**Computed mean nearest-neighbour distance and surface energy for films with (100) faces**

The table below lists the calculated mean nearest-neighbour distance and surface energy of 17 films with (100) faces. All values were obtained with PBEsol in VASP 6.6.1.

```json
[
  {"crystal": "PtBi2(100)", "crystal structure": "I4/mmm", "film": "5.1 Å", "mean nearest-neighbour distance (Å)": 2.8544, "surface energy (J/m²)": 0.797},
  {"crystal": "Ca2MgZnPd(100)", "crystal structure": "Imm2", "film": "6.5 Å", "mean nearest-neighbour distance (Å)": 2.7354, "surface energy (J/m²)": 0.865},
  {"crystal": "AlGaInSb3(100)", "crystal structure": "Imm2", "film": "8.9 Å", "mean nearest-neighbour distance (Å)": 2.6843, "surface energy (J/m²)": 0.531},
  {"crystal": "RbZrFeAs2(100)", "crystal structure": "I-4m2", "film": "6.3 Å", "mean nearest-neighbour distance (Å)": 2.6761, "surface energy (J/m²)": 0.964},
  {"crystal": "TiSi(100)", "crystal structure": "Cmmm", "film": "5.4 Å", "mean nearest-neighbour distance (Å)": 2.6454, "surface energy (J/m²)": 1.799},
  {"crystal": "ZrSiSe(100)", "crystal structure": "P4/nmm", "film": "12.6 Å", "mean nearest-neighbour distance (Å)": 2.6435, "surface energy (J/m²)": 1.727},
  {"crystal": "AlWMo(100)", "crystal structure": "I4mm", "film": "8.1 Å", "mean nearest-neighbour distance (Å)": 2.6110, "surface energy (J/m²)": 3.071},
  {"crystal": "Lu2Al2SiGe(100)", "crystal structure": "Imm2", "film": "4.0 Å", "mean nearest-neighbour distance (Å)": 2.6094, "surface energy (J/m²)": 1.230},
  {"crystal": "RuRe3(100)", "crystal structure": "Imm2", "film": "8.2 Å", "mean nearest-neighbour distance (Å)": 2.5661, "surface energy (J/m²)": 3.687},
  {"crystal": "Cd5TeSe2S2(100)", "crystal structure": "Imm2", "film": "8.6 Å", "mean nearest-neighbour distance (Å)": 2.5476, "surface energy (J/m²)": 0.325},
  {"crystal": "PdPtAs4(100)", "crystal structure": "P-1", "film": "8.4 Å", "mean nearest-neighbour distance (Å)": 2.4294, "surface energy (J/m²)": 1.304},
  {"crystal": "ZrNiSi2(100)", "crystal structure": "Pmn2_1", "film": "3.9 Å", "mean nearest-neighbour distance (Å)": 2.4052, "surface energy (J/m²)": 1.710},
  {"crystal": "NbP2(100)", "crystal structure": "C2/m", "film": "11.6 Å", "mean nearest-neighbour distance (Å)": 2.4044, "surface energy (J/m²)": 2.431},
  {"crystal": "Ga2AsN(100)", "crystal structure": "Pmn2_1", "film": "7.1 Å", "mean nearest-neighbour distance (Å)": 2.0352, "surface energy (J/m²)": 0.651},
  {"crystal": "Mg4ZnO5(100)", "crystal structure": "C2/m", "film": "17.2 Å", "mean nearest-neighbour distance (Å)": 2.0256, "surface energy (J/m²)": 3.123},
  {"crystal": "Ti2N(100)", "crystal structure": "rutile", "film": "4.9 Å", "mean nearest-neighbour distance (Å)": 2.0040, "surface energy (J/m²)": 2.928},
  {"crystal": "AlB2PN2(100)", "crystal structure": "Imm2", "film": "8.0 Å", "mean nearest-neighbour distance (Å)": 1.6552, "surface energy (J/m²)": 0.755}
]
```

The mean nearest-neighbour distance does not follow the surface energy in any evident way across this set.